# Crystals that contain hafnium compared by mean nearest-neighbour distance and elastic constant C12

The table below lists the mean nearest-neighbour distance and elastic constant C12 of 9 crystals that contain hafnium, all calculated with PET-OMat-S in UPET.

\begin{tabular}{lrrr}
\hline
crystal & structure & mean nearest-neighbour distance (Å) & C12 (GPa) \\
\hline
Hf2Nb2AlN5 & I4/mmm & 2.14 & 233 \\
ZrHf2CN2 & I4mm & 2.28 & 174 \\
HfNbAlN3 & P3m1 & 2.13 & 173 \\
ZrHfTi4N6 & P3m1 & 2.17 & 148 \\
Hf2Ti3C2N3 & R3m & 2.19 & 141 \\
HfNi2 & cubic Laves & 2.58 & 136 \\
ZrHf2CN2 & P3m1 & 2.26 & 127 \\
Hf3Al2W3C4 & P3m1 & 2.29 & 107 \\
HfVGe2 & R-3m & 2.57 & 88 \\
\hline
\end{tabular}

The elastic constant C12 ranges from 88 GPa for HfVGe2 to 233 GPa for Hf2Nb2AlN5. In most cases, the crystal with the higher elastic constant C12 has the smaller mean nearest-neighbour distance.

ZrHf2CN2 (I4mm) and ZrHfTi4N6 go against this. The elastic constant C12 is higher for ZrHf2CN2 (I4mm) (174 GPa) than for ZrHfTi4N6 (148 GPa), whereas the mean nearest-neighbour distance of ZrHf2CN2 (I4mm), 2.28 Å, is larger than that of ZrHfTi4N6, 2.17 Å. HfNi2 and Hf3Al2W3C4 likewise do not follow the pattern, because HfNi2 combines the higher elastic constant C12 (136 GPa versus 107 GPa) with a mean nearest-neighbour distance that is larger (2.58 Å versus 2.29 Å). Among the crystals that contain nitrogen, 6 in number, the elastic constant C12 averages 166 GPa. The other crystals average 110 GPa.